## Crystals of space group P-4m2 that contain gallium: band gaps

Below are 15 crystals of space group P-4m2 that contain gallium with their band gaps. The values come from calculations with PBE, run in FLEUR. Note on the mean atomic mass: it is taken from the formula. It was not calculated.

```
crystal     mean atomic mass (u)  band gap (eV)
GaAlSb2                       85           0.36
ScGaN2                        36           1.83
GaInAs2                       84           0.00
Al2GaInP4                     45           1.61
GaInSb2                      107           0.00
GaSbAs2                       85           0.00
Al3GaSb2P2                    57           0.80
Ga2SbN                        69           0.00
NbV5Ga2                       61           0.00
GaInN2                        53           0.20
YGaN2                         47           0.40
GaBAs2                        58           0.44
GaInBi2                      151           0.00
GaAlN2                        31           2.65
Ga2SbAs                       84           0.00
```

Crystals with a higher mean atomic mass mostly have a smaller band gap. One exception is GaAlSb2. It has a higher mean atomic mass than NbV5Ga2 (85 u against 61 u), but a larger band gap (0.36 eV against 0.00 eV). The mean band gap is 1.35 eV for the crystals that contain aluminium. There are 4 of them. The mean for all other crystals is 0.26 eV.